## Crystals that contain oxygen: elastic constant C44, bulk modulus and Debye temperature

Calculations with PET-OMat-S in UPET give the elastic constant C44, bulk modulus and Debye temperature of the 10 crystals that contain oxygen listed here.

```
crystal             C44 (GPa)  bulk modulus (GPa)  elastic Debye temperature (K)
TaNbO4 (I4_1md)          87.2              236.40                            532
ZnCr4CoO8 (F-43m)        97.3              170.63                            603
CuPtSeO (R3m)            54.2              118.26                            262
LaScO3 (P-6m2)           18.5              107.76                            363
ScGaB2O6 (R-3)           77.5              170.72                            745
Al2SnPbO6 (Fm-3m)        94.1              149.93                            488
Ba2TiTaO6 (P4/mmm)       94.4              157.99                            503
CdSnO2 (P4/mmm)          36.9              110.25                            302
HfNbO4 (P-4m2)           32.6              159.76                            431
Ca4As2O (I4/mmm)         39.1               56.98                            405
```

The bulk modulus ranges from 56.98 GPa for Ca4As2O to 236.40 GPa for TaNbO4. The bulk modulus generally follows the Debye temperature. A higher Debye temperature usually comes with a higher bulk modulus, though not in every case. The trend does not hold everywhere. Compared with CuPtSeO, Ca4As2O has a higher Debye temperature (405 K against 262 K), but its bulk modulus is lower (56.98 GPa against 118.26 GPa).

Some of the crystals considered here exist only on paper, and calculations like these do not show whether all of them can be made.